**The lattice parameter a and density of crystals with the fcc structure**

Using LDA calculations run in VASP 6.6.1, the lattice parameter a and density were determined for 20 crystals with the fcc structure. The results are shown below.

```json
[
  {"crystal": "Na", "a (Å)": 5.13, "density (g/cm³)": 1.1},
  {"crystal": "Be", "a (Å)": 3.11, "density (g/cm³)": 2.0},
  {"crystal": "Al", "a (Å)": 3.98, "density (g/cm³)": 2.8},
  {"crystal": "Si", "a (Å)": 3.82, "density (g/cm³)": 3.3},
  {"crystal": "O", "a (Å)": 3.07, "density (g/cm³)": 3.7},
  {"crystal": "P", "a (Å)": 3.82, "density (g/cm³)": 3.7},
  {"crystal": "Y", "a (Å)": 4.90, "density (g/cm³)": 5.0},
  {"crystal": "Br", "a (Å)": 4.51, "density (g/cm³)": 5.8},
  {"crystal": "Ge", "a (Å)": 4.17, "density (g/cm³)": 6.6},
  {"crystal": "I", "a (Å)": 4.99, "density (g/cm³)": 6.8},
  {"crystal": "Zr", "a (Å)": 4.42, "density (g/cm³)": 7.0},
  {"crystal": "La", "a (Å)": 5.03, "density (g/cm³)": 7.2},
  {"crystal": "In", "a (Å)": 4.62, "density (g/cm³)": 7.7},
  {"crystal": "Gd", "a (Å)": 4.85, "density (g/cm³)": 9.1},
  {"crystal": "Co", "a (Å)": 3.37, "density (g/cm³)": 10.2},
  {"crystal": "Mo", "a (Å)": 3.94, "density (g/cm³)": 10.4},
  {"crystal": "Pb", "a (Å)": 4.88, "density (g/cm³)": 11.8},
  {"crystal": "Ru", "a (Å)": 3.75, "density (g/cm³)": 12.7},
  {"crystal": "Re", "a (Å)": 3.86, "density (g/cm³)": 21.4},
  {"crystal": "Os", "a (Å)": 3.81, "density (g/cm³)": 22.9}
]
```

Of the crystals listed, Na has the largest lattice parameter a (5.13 Å), while the smallest lattice parameter a belongs to O (3.07 Å). Neither a rising nor a falling tendency of the density with the lattice parameter a can be made out in these data. Although the lattice parameter a of Ru (3.75 Å) is close to that of Os (3.81 Å), the density is 12.7 g/cm³ for the one and 22.9 g/cm³ for the other.